### Formation energy, density and mean nearest-neighbour distance for a set of crystals that contain molybdenum

The table lists the formation energy, density and mean nearest-neighbour distance of 10 crystals that contain molybdenum. All values were calculated with r2SCAN in the unnamed code.

\begin{tabular}{lrrr}
\hline
crystal & formation energy (eV/atom) & density (g/cm³) & mean nearest-neighbour distance (Å) \\
\hline
Nb2Cr3Mo (R-3m) & 0.1600 & 8.284 & 2.6269 \\
NbAlMo2 (P4/mmm) & -0.0847 & 8.030 & 2.6980 \\
Pd7RhMo (Fmm2) & -0.0924 & 11.796 & 2.6640 \\
TiMo3 (P2/m) & -0.1055 & 8.922 & 2.6707 \\
TaMo (P4/nmm) & -0.1380 & 13.766 & 2.7613 \\
PtMo (Pmma) & -0.3483 & 15.976 & 2.7292 \\
Mo5B6 (Cmmm) & -0.4659 & 8.347 & 2.0463 \\
Ti3Al2Mo3C4 (P-3m1) & -0.6148 & 6.009 & 2.2187 \\
TiAg2MoO6 (P4/mmm) & -1.8002 & 6.494 & 2.0443 \\
ReMoO6 (P2/m) & -1.8567 & 5.355 & 1.8712 \\
\hline
\end{tabular}

In most cases, a higher density goes with a larger mean nearest-neighbour distance. The tendency fails for Pd7RhMo and NbAlMo2. Of the two, Pd7RhMo has the higher density, with 11.796 g/cm³ against 8.030 g/cm³. But the mean nearest-neighbour distance of Pd7RhMo is smaller: 2.6640 Å against 2.6980 Å. For Nb2Cr3Mo and Mo5B6, the density is nearly the same, 8.284 g/cm³ against 8.347 g/cm³. The mean nearest-neighbour distance differs clearly, 2.6269 Å against 2.0463 Å.